For 13 crystals of space group Pmc2_1, the density and volume per atom were calculated with PBE using SIESTA 5.4.2, and the results are collected in the following table. Unlike the other columns, the mean atomic mass is not calculated but follows directly from the formula.

```
crystal     mean atomic mass (u)  density (g/cm³)  volume per atom (Å³)
Pt2SiPb                   156.36             12.6                 20.58
Pt2SiSn                   134.24             12.2                 18.33
YHfCoNi                    96.26              9.0                 17.76
TaNbO5                     50.55              4.8                 17.39
ZrTaSi2                    82.09              8.3                 16.51
Pt2SiGe                   122.72             12.5                 16.34
CoAgSiGe                   66.88              7.2                 15.39
NiPdGe2                    77.59              8.4                 15.34
ZrIr2MoSi2                104.63             11.3                 15.32
Ca2AgBiO4                  57.63              6.4                 15.02
CoAgSi2                    55.74              6.4                 14.39
Ti2NiPdSi2                 52.84              6.2                 14.17
CoPtSi2                    77.55              9.5                 13.57
```

Among these crystals, the highest density belongs to Pt2SiPb (12.6 g/cm³) and the lowest density to TaNbO5 (4.8 g/cm³). On the whole, a higher density goes with a higher mean atomic mass in this table. Against this trend, CoPtSi2 has a higher density than ZrTaSi2 (9.5 g/cm³ and 8.3 g/cm³), but a mean atomic mass that is lower, 77.55 u as opposed to 82.09 u. Since density is mean atomic mass divided by volume per atom, heavier atoms can be offset by a larger volume. This is what happens for ZrTaSi2, whose volume per atom is 16.51 Å³ against 13.57 Å³ for CoPtSi2, which makes ZrTaSi2 the less dense crystal. Averaged over the 4 crystals that contain platinum, the density is 11.7 g/cm³. For the remaining crystals the mean is 7.6 g/cm³.